## Comparing crystals of space group Imm2 that contain sulfur by bulk modulus, density and volume per atom

For 12 crystals of space group Imm2 that contain sulfur, the table gives the bulk modulus, density and volume per atom as calculated with Stillinger-Weber. The calculations were run in LAMMPS. The mean atomic mass is taken from the formula of each crystal and does not come from the calculations.

| crystal | mean atomic mass (u) | bulk modulus (GPa) | density (g/cm³) | volume per atom (Å³) |
|---|---|---|---|---|
| Zn5SeS4 | 53.41 | 82 | 4.32 | 20.512 |
| Zn3Hg2SeS4 | 80.45 | 74 | 5.96 | 22.402 |
| Zn5TeSe3S | 72.35 | 77 | 5.12 | 23.448 |
| Zn5Te2SeS2 | 72.52 | 83 | 5.04 | 23.889 |
| ZnHg2SeS2 | 101.61 | 70 | 6.93 | 24.337 |
| Cd4HgS5 | 81.05 | 62 | 5.41 | 24.894 |
| Cd2HgS3 | 86.93 | 63 | 5.79 | 24.934 |
| ZnHg2TeS2 | 109.71 | 66 | 7.01 | 25.998 |
| Cd2HgSe2S | 102.57 | 57 | 6.35 | 26.824 |
| Zn4CdTe4S | 91.64 | 58 | 5.53 | 27.540 |
| Cd3TeSeS | 95.98 | 50 | 5.57 | 28.638 |
| CdHg2Te2S | 133.47 | 47 | 7.25 | 30.585 |

The bulk modulus ranges from 47 GPa for CdHg2Te2S to 83 GPa for Zn5Te2SeS2. As a general tendency, the bulk modulus and the volume per atom move in opposite directions: crystals whose bulk modulus is higher usually have a smaller volume per atom.

One exception is Zn5Te2SeS2 compared with Zn3Hg2SeS4: its bulk modulus is higher, 83 GPa against 74 GPa, but its volume per atom of 23.889 Å³ is larger than the 22.402 Å³ of Zn3Hg2SeS4. If only the 6 crystals that contain cadmium are considered, the mean bulk modulus is 56 GPa. The remaining crystals give a mean of 75 GPa.